Table of crystals of space group P4/mmm with shear modulus, mean nearest-neighbour distance and bulk modulus

Below are 11 crystals of space group P4/mmm. The columns give their shear modulus, mean nearest-neighbour distance and bulk modulus. These values come from PET-MAD-S 1.6 calculations in UPET. Unlike the other values, the mean atomic mass is not computed. It comes from the formula alone.

| crystal | shear modulus (GPa) | mean atomic mass (u) | mean nearest-neighbour distance (Å) | bulk modulus (GPa) |
|---|---|---|---|---|
| TaNbGe2 | 52.9 | 105 | 2.6110 | 148 |
| Cs2CuBiBr6 | 11.5 | 102 | 2.9272 | 26 |
| Cs2BrF | 7.3 | 91 | 3.4326 | 15 |
| Mg2AgAu | 30.7 | 88 | 2.8400 | 78 |
| ZnHgS2 | 30.0 | 83 | 2.6504 | 83 |
| Cs2CuBiCl6 | 12.6 | 75 | 2.7814 | 30 |
| CsAgF2 | 7.3 | 70 | 2.7439 | 39 |
| Y2PCl3 | 32.2 | 53 | 2.6858 | 58 |
| BaSrLi2Cl6 | 22.4 | 45 | 2.5958 | 44 |
| K2ZrWO6 | 101.7 | 45 | 2.1281 | 159 |
| Sc2CN | 120.7 | 29 | 2.2814 | 169 |

Crystals with a higher shear modulus mostly have a higher bulk modulus as well. This is a tendency, not a strict rule. An exception: Y2PCl3 has a shear modulus of 32.2 GPa, above the 30.0 GPa of ZnHgS2. Its bulk modulus, 58 GPa, is lower than the 83 GPa of ZnHgS2.